# Band gaps across a set of crystals of space group P3m1

We calculated the band gaps of 12 crystals of space group P3m1 with HSE06, running the calculations in PySCF. The table gathers the results. The geometry of each crystal comes from an earlier relaxation with PBE+D3(BJ), a separate method. Unlike the other values, the mean atomic mass is simply worked out from the formula of each crystal.

```
crystal    band gap (eV)  mean atomic mass (u)
Ga3InTe4           0.675                104.30
In4TeSeS2          0.655                 91.25
Sb2Te2ICl          0.964                110.18
WMoSe2S2           1.189                 83.64
Ga3InS4            1.986                 56.53
Ga3InSe4           1.213                 79.98
Mo2TeSe2S          0.821                 84.92
HfAsI              2.014                126.77
W2TeS3             0.896                 98.58
WMoTe2SeS          0.880                107.67
Hf2SeS3            1.262                 88.69
CuAsPCl            0.851                 51.22
```

It is worth checking whether band gap and mean atomic mass are related. In this table they show no clear connection. Group the crystals by whether they contain tellurium. The 6 that do have a mean band gap of 0.815 eV, the others one of 1.419 eV. For band gap, the table runs from 0.655 eV for In4TeSeS2 up to 2.014 eV for HfAsI.

It is worth remembering that not all of these crystals may be possible to make. Calculations like these cannot tell us that, and some exist only on paper.